**Crystals that contain lithium: net spin moments per atom**

Here we look at 8 crystals that contain lithium. Their net spin moments per atom were calculated with r2SCAN, using VASP 6.6.1, and are collected in the table. Before these calculations, the structures were relaxed with a different method, PBE+U. Unlike the other columns, the mean atomic mass comes straight from the formula and not from the calculations.

| crystal | structure | mean atomic mass (u) | net moment per atom (μB) |
|---|---|---|---|
| NaLiFe2O4 | Imma | 25.70 | 0.00 |
| Sr5LiV4O15 | R-3m | 35.55 | 0.04 |
| Li4NbFe3O8 | C2/m | 26.01 | 0.24 |
| Li4Mn3GaO8 | C2 | 24.39 | 0.25 |
| Li4CoRh3O8 | P-1 | 32.71 | 0.25 |
| Li2V4O9 | C2/c | 24.11 | 0.27 |
| Li2Fe3AsO8 | R-3m | 27.45 | 0.36 |
| Li4Mn3In3O12 | F222 | 33.14 | 0.46 |

For this set, the mean atomic mass and the net spin moment per atom appear to be unrelated. The largest net spin moment per atom in the table is that of Li4Mn3In3O12, at 0.46 μB. At the other end stands NaLiFe2O4, with 0.00 μB.